The 8 crystals of four elements in this table are compared by band gaps. The calculations used r2SCAN and were run in the unnamed plane-wave code. Before these calculations, the structures had been relaxed with a different method, r2SCAN+D3(BJ). Unlike the calculated properties, the mean atomic mass requires nothing beyond the formula.

| crystal | structure | band gap (eV) | mean atomic mass (u) |
|---|---|---|---|
| NaTi2HO5 | Cm | 0.54 | 22.2 |
| NaZr2HO5 | Cm | 3.27 | 31.8 |
| AgCNO | P2_1/m | 3.36 | 37.5 |
| NaHf2HO5 | Cm | 3.49 | 51.2 |
| Nb2WMoS8 | Pmm2 | 0.00 | 60.2 |
| TiSnSe2S2 | P3m1 | 0.35 | 64.8 |
| NbW3Te4S4 | Pm | 0.00 | 106.9 |
| InBiTe2S | R3m | 0.00 | 122.2 |

In most of the table, where the mean atomic mass is higher, the band gap is smaller. The tendency does not hold for NaHf2HO5 and NaTi2HO5. The mean atomic mass of NaHf2HO5, 51.2 u, is higher than that of NaTi2HO5, 22.2 u, but its band gap, 3.49 eV, is larger than the 0.54 eV of NaTi2HO5. In the series NaTi2HO5 0.54 eV, NaZr2HO5 3.27 eV, NaHf2HO5 3.49 eV, one element is replaced at each step by the next element down its group, and the band gap increases every time. Of the crystals in the table, 4 contain sulfur. Their mean band gap is 0.09 eV, against 2.67 eV for the remaining crystals.